**Crystals of three elements: net spin moment per atom and band gap from calculation**

Each of the 10 crystals of three elements in this table has its net spin moment per atom and band gap from a PBE+U calculation run in VASP 6.6.1. These calculations start from structures that had already been relaxed with PBEsol.

| crystal | structure | net moment per atom (μB) | band gap (eV) |
|---|---|---|---|
| EuZrC4 | C2/m | 1.127 | 0.00 |
| LiMn2O4 | Imma | 1.000 | 0.00 |
| MgCoF4 | Cmmm | 0.500 | 3.88 |
| BaTi3O6 | P4/mmm | 0.200 | 0.70 |
| VIn3O6 | R3 | 0.200 | 0.39 |
| HfVO4 | I-4m2 | 0.167 | 0.00 |
| TiNbO4 | P2_1/c | 0.161 | 0.00 |
| Al2CoO4 | spinel | 0.000 | 3.85 |
| BaMnSb2 | I4/mmm | 0.000 | 0.00 |
| MnTlF4 | P-43m | 0.000 | 0.00 |

A close match in band gap does not guarantee one in net spin moment per atom. MgCoF4 (3.88 eV) and Al2CoO4 (3.85 eV) show this, with net spin moments per atom of 0.500 μB and 0.000 μB. Set against each other, the band gaps and net spin moments per atom of these crystals scatter without a clear pattern.